# A table of maximum shift of a host atom and outward shift of the neighbours for point defects in crystals that contain phosphorus

Calculated values of maximum shift of a host atom and outward shift of the neighbours for 10 point defects in crystals that contain phosphorus are collected in the table. All calculations used r2SCAN and were run in the unnamed code.

```
crystal        crystal structure                                                      defect  max. shift of a host atom (Å)  mean outward shift of neighbours (Å)
Al2Ga4PN5                   P3m1                   N vacancy (site 3 of 5), cell of 35 atoms                           0.51                                 -0.16
AlGa6P4N3                    R3m                   N vacancy (site 2 of 3), cell of 55 atoms                           0.35                                 -0.02
Al3In3Sb2AsP3               Pmm2  In-on-Al antisite (next to 3 P and 1 Sb), cell of 48 atoms                           0.16                                  0.15
Ag2P2O7                     C2/m                   O vacancy (site 3 of 3), cell of 32 atoms                           1.26                                 -0.43
InBP2                       P3m1             B-on-P antisite (3-fold site), cell of 36 atoms                           0.34                                 -0.25
Ga3In2P3S3                  Pmm2          Ga vacancy (next to 3 P and 1 S), cell of 32 atoms                           1.38                                 -0.40
Cd2Sn2AsP3                    C2                         As-on-Cd antisite, cell of 32 atoms                           0.31                                 -0.05
In6PN5                      P3m1                   N vacancy (site 4 of 5), cell of 35 atoms                           0.10                                 -0.06
NbP                       I4_1md                                Nb vacancy, cell of 35 atoms                           0.06                                 -0.01
Al6Sb3AsP2                  Pmm2            Al-on-P antisite (site 2 of 2), cell of 24 atoms                           0.17                                  0.14
```

No crystal in the table exceeds the Ga vacancy in Ga3In2P3S3 in maximum shift of a host atom, at 1.38 Å, and none falls below the Nb vacancy in NbP, at 0.06 Å. Ordered by outward shift of the neighbours, the crystals fall roughly into the reverse order of maximum shift of a host atom.

One departure from this trend concerns the N vacancy in AlGa6P4N3 and the N vacancy in In6PN5. Although the outward shift of the neighbours of the N vacancy in AlGa6P4N3 is larger (-0.02 Å versus -0.06 Å), its maximum shift of a host atom is larger (0.35 Å versus 0.10 Å). Crystals that contain gallium, 3 in number, average 0.75 Å in maximum shift of a host atom, while the remainder average 0.34 Å.